Calculations with PBEsol in VASP supplied the density and Fermi velocity shown below for 19 crystals of space group P4/mmm.

```
crystal	density (g/cm³)	mean Fermi velocity (×10⁵ m/s)
TaRhRu2	14.1	4.7
HfFe2W	14.1	3.1
Rh2WMo	14.0	7.1
ZrWC2	11.0	7.5
Hf2ZnSi	10.9	5.0
InTlBi2	10.5	9.0
HfCrCN	10.3	3.8
Fe2CoRh	9.5	2.9
MnCo2Ni	9.3	2.3
FeNi3	9.1	2.7
HfNbSiC	8.9	5.1
HfAlC2	8.5	4.4
Ga2Ru	8.0	8.6
AgInTe2	7.6	8.2
LaSm	7.2	1.2
GaInAs2	6.7	9.2
FeNiO2	6.6	1.8
LiCoO2	5.2	3.1
MgIn	5.2	12.9
```

Among the entries, 3 crystals contain tungsten. Their mean density is 13.0 g/cm³, while that of the others is 8.6 g/cm³. Across the table, the density does not follow the Fermi velocity in any evident way.